Distance to the site's neighbours and maximum gap near the Fermi level of point defects in crystals that contain sulfur

The table below lists 9 point defects in crystals that contain sulfur with their distance to the site's neighbours and maximum gap near the Fermi level, all calculated with PBE in GPAW 26.7.0.

| crystal | crystal structure | defect | mean distance to neighbours (Å) | max. gap near the Fermi level (eV) |
|---|---|---|---|---|
| GaS | – | Te-doped, sheet, cell of 36 atoms | 2.645 | 2.2 |
| ZnS | zinc blende | 6.25% P | 2.317 | 1.9 |
| GeS | – | I-doped, sheet, cell of 32 atoms | 3.006 | 1.5 |
| NaLi2PS4 | I-4 | As-doped, cell of 32 atoms | 2.275 | 0.9 |
| Ga2CS | P3m1 | Zn-doped, +2% biaxial strain in the (0001) plane, cell of 36 atoms | 2.140 | 0.8 |
| Zn2Cd2SeS3 | Pm | 25% In | 2.641 | 0.7 |
| LiInS2 | I-42d | 6.25% Sb | 2.807 | 0.7 |
| GaTlSeS | – | 11.1% Cd, sheet | 2.638 | 0.5 |
| Ge3TeSeS | Cm | Ag-doped, −1.5% biaxial strain in the (11-20) plane, cell of 24 atoms | 2.913 | 0.5 |

In this table the maximum gap near the Fermi level and the distance to the site's neighbours show no clear relation. Zn-doped Ga2CS sits at the low end with a distance to the site's neighbours of 2.140 Å, and I-doped GeS at the high end with 3.006 Å.